Calculated lattice parameter a and density of crystals of space group P4/nmm that contain antimony

Calculations with PBE in GPAW give the lattice parameter a and density of the 16 crystals of space group P4/nmm that contain antimony shown in the table. The column for mean atomic mass reflects the formula alone, not the calculations.

```
crystal    a (Å)  mean atomic mass (u)  density (g/cm³)
Mn2Sb       3.93                    77              7.8
Cu2Sb       4.03                    83              8.3
Au2Sb       4.25                   172             13.3
YAgSb2      4.32                   110              7.4
LaCuSb2     4.40                   111              7.3
NaMnSb      4.41                    67              4.6
MgAgSb      4.42                    85              6.2
LaAgSb2     4.44                   123              7.6
Zn2Sb       4.44                    84              6.6
SrSbP       4.45                    80              4.5
NaZnSb      4.46                    70              4.7
LaAuSb2     4.49                   145              9.0
LaGaPd2Sb   4.54                   109              8.4
BaCdSbF     4.64                    98              6.1
LaPd2Sb2    4.69                   119              8.5
KMgSb       4.83                    62              3.2
```

The density broadly follows the mean atomic mass: crystals whose mean atomic mass is higher mostly have a higher density. Although the mean atomic mass of BaCdSbF is higher than that of Mn2Sb (98 u against 77 u), its density is lower (6.1 g/cm³ against 7.8 g/cm³). In BaCdSbF the volume per atom is 26.717 Å³, against 16.490 Å³ in Mn2Sb. This difference makes BaCdSbF less dense than Mn2Sb, even though its atoms are heavier.